Calculations with PET-OMat-S, run in UPET, provide the Young's modulus, transverse speed of sound, volume per atom and longitudinal speed of sound of the 16 crystals of space group Cmmm listed below.

| crystal | Young's modulus (GPa) | transverse speed of sound (km/s) | volume per atom (Å³) | longitudinal speed of sound (km/s) |
|---|---|---|---|---|
| Y2MgNiAg | 57 | 1.97 | 22.48 | 4.04 |
| AgMo | 125 | 2.09 | 16.43 | 4.64 |
| AlIn3Ni2 | 87 | 2.14 | 18.93 | 4.17 |
| In3Ni2Cu | 105 | 2.23 | 17.96 | 4.25 |
| Fe4Co3Pt | 151 | 2.35 | 12.16 | 4.92 |
| Ti6CoNi2W3 | 144 | 2.37 | 14.80 | 5.01 |
| NbW5 | 308 | 2.63 | 16.47 | 5.02 |
| Ta3ZnGa | 244 | 2.67 | 16.70 | 4.75 |
| Al3FeNi4 | 150 | 2.93 | 11.90 | 6.04 |
| Ta3VO8 | 214 | 3.14 | 11.99 | 5.92 |
| HfTi2N | 202 | 3.16 | 14.90 | 5.54 |
| VIr3O8 | 256 | 3.17 | 10.85 | 6.14 |
| Al8CoNi5Cu2 | 177 | 3.40 | 12.23 | 6.38 |
| WMoSi2Ge2 | 332 | 3.88 | 14.47 | 6.32 |
| TaV4FeO12 | 263 | 4.31 | 10.70 | 8.03 |
| YSc2AlN4 | 295 | 5.04 | 11.58 | 8.58 |

At the upper end of the range of volumes per atom stands Y2MgNiAg with 22.48 Å³, and at the lower end TaV4FeO12 with 10.70 Å³. As a rule, those crystals whose longitudinal speed of sound is higher have a volume per atom that is smaller. Not every pair follows the trend. HfTi2N, whose longitudinal speed of sound is higher than that of Fe4Co3Pt (5.54 km/s versus 4.92 km/s), has a volume per atom of 14.90 Å³, which is larger than the 12.16 Å³ found for Fe4Co3Pt. A further counterexample is provided by Al8CoNi5Cu2 and Al3FeNi4. Although the longitudinal speed of sound of Al8CoNi5Cu2 is higher (6.38 km/s against 6.04 km/s), its volume per atom is larger, at 12.23 Å³ as opposed to 11.90 Å³ for Al3FeNi4. A mean volume per atom of 11.18 Å³ is found for the 3 entries that contain vanadium, against 15.46 Å³ for the rest of the table.